We calculated minimum optical phonon frequency, density, volume per atom and maximum zone-centre phonon frequency without LO shift for 12 crystals of four elements with SevenNet-l3i5, using SevenNet. The table gives the results.

```
crystal     structure  min. optical phonon at Γ (cm⁻¹)  density (g/cm³)  volume per atom (Å³)  max. phonon at Γ, no LO shift (cm⁻¹)
LuAl2BiO6      P4/mmm                           -260.5            8.510                  10.4                                763.31
Al2SnPbO6       I-42m                           -207.8            7.325                  10.8                                706.93
HfTiTa2N4        P2/m                            -87.2           12.432                  10.8                                535.72
La2MnFeO6      P4/mmm                            -68.8            6.532                  12.3                                626.75
La2CoCuO6         R-3                            -31.8            6.897                  11.9                                480.11
Ca4TeCI2         C2/m                             44.3            3.779                  30.4                                475.96
Sc2GaInS6          R3                             62.9            3.661                  21.2                                328.98
RbKFe4As4        Cmmm                             73.9            5.247                  20.5                                276.30
Hf3Nb4C3N4         Cm                             82.6           10.205                  11.6                                648.21
MnCoNiPt         Pmm2                            108.8           12.037                  12.7                                273.11
Li2NbSbO6         R-3                            125.3            4.920                  11.0                                808.95
VWCN             P3m1                            182.7           11.125                   9.7                                748.21
```

Where the maximum zone-centre phonon frequency without LO shift is higher, the volume per atom is mostly smaller. Against this tendency, Ca4TeCI2 has a higher maximum zone-centre phonon frequency without LO shift than MnCoNiPt (475.96 cm⁻¹ against 273.11 cm⁻¹) and still a larger volume per atom (30.4 Å³ against 12.7 Å³). La2CoCuO6 and Ca4TeCI2 match closely in maximum zone-centre phonon frequency without LO shift, at 480.11 cm⁻¹ and 475.96 cm⁻¹, while their volume per atom values, 11.9 Å³ and 30.4 Å³, are clearly apart. Negative frequencies in the table denote imaginary modes, so the structure is not stable in this form.